### Calculated values of transverse speed of sound and mean nearest-neighbour distance for crystals of space group R-3m

We calculated the transverse speed of sound and mean nearest-neighbour distance of 20 crystals of space group R-3m with r2SCAN in VASP 6.6.1. The table reports the results.

```
crystal	transverse speed of sound (km/s)	mean nearest-neighbour distance (Å)
AuSn	1.16	2.847
Sn2Te3Se	1.40	2.874
YHg	1.69	3.123
MgCd	1.77	3.038
CdSnAs2	2.08	2.828
BaGeF6	2.42	1.930
Cu	2.50	2.527
Ir	2.88	2.712
Sn2SO3	3.08	2.178
GaCuO2	3.22	1.890
Sc3GaH12	3.28	1.852
MnS	3.35	2.583
AlNi	3.46	2.484
SrCaO2	4.00	2.473
SiGe	4.03	2.396
YSc2InN4	4.62	2.302
Al3GaH12	4.82	1.713
Mg2Al3GaO8	5.05	1.927
Y2HfB6	5.25	2.097
YSc2AlN4	5.29	2.230
```

At 5.29 km/s, the transverse speed of sound of YSc2AlN4 is the highest in the table. At the other end stands AuSn, with 1.16 km/s. The transverse speed of sound mostly falls as the mean nearest-neighbour distance rises. Compare AlNi with BaGeF6. The mean nearest-neighbour distance is 2.484 Å for AlNi and 1.930 Å for BaGeF6. The transverse speed of sound, however, is 3.46 km/s for AlNi and 2.42 km/s for BaGeF6, so it is higher for AlNi. For the 4 crystals that contain aluminium, the mean transverse speed of sound is 4.66 km/s. It is 2.92 km/s for all other crystals.